This table covers 20 crystals of space group P2/m. It shows the volume per atom and formation energy of each. The values were computed with PBE, using SIESTA.

| crystal | volume per atom (Å³) | formation energy (eV/atom) |
|---|---|---|
| Rb2Cd8AsP5 | 26.351 | −0.23 |
| NiAu3Sn4 | 22.322 | −0.09 |
| YNbMo2 | 19.272 | 0.33 |
| Nb12AlAgPt2 | 17.648 | −0.22 |
| AgAu2Pt | 17.240 | 0.00 |
| LaYF6 | 16.659 | −4.21 |
| TaVW2 | 16.036 | −0.06 |
| Ti2CoRuSi8 | 15.429 | −0.32 |
| CoIr2RuSi8 | 14.973 | −0.37 |
| NiPtMo2 | 14.579 | 0.02 |
| CrWMoO9 | 14.566 | −1.77 |
| ZrHf2C3 | 12.779 | −1.01 |
| Cu5Pt | 12.641 | −0.07 |
| AlCd2AgO4 | 12.458 | −1.33 |
| Cd4SiSnO8 | 12.328 | −1.59 |
| HfW3O8 | 11.775 | −2.18 |
| NbW3O8 | 11.477 | −2.05 |
| TaW3O8 | 11.465 | −2.06 |
| ZrTi3O8 | 11.263 | −3.17 |
| TiTaV2O8 | 10.841 | −2.68 |

The formation energy mostly grows with the volume per atom. A few crystals may break this pattern. Compare LaYF6 with AlCd2AgO4. The volume per atom is larger for LaYF6, at 16.659 Å³ against 12.458 Å³. The formation energy of LaYF6, −4.21 eV/atom, is nevertheless lower than that of AlCd2AgO4, −1.33 eV/atom. Rb2Cd8AsP5 and NiPtMo2 are also an exception. Rb2Cd8AsP5 has the larger volume per atom, with 26.351 Å³ against 14.579 Å³. Yet its formation energy is lower, with −0.23 eV/atom against 0.02 eV/atom. The mean volume per atom is 12.022 Å³ for the 8 crystals that contain oxygen. It is 17.161 Å³ for the others. The volume per atom ranges from 10.841 Å³ to 26.351 Å³. The low end is TiTaV2O8. The high end is Rb2Cd8AsP5.

Not all of these crystals are known to be makeable. Calculations like these cannot decide that. Some exist only on paper.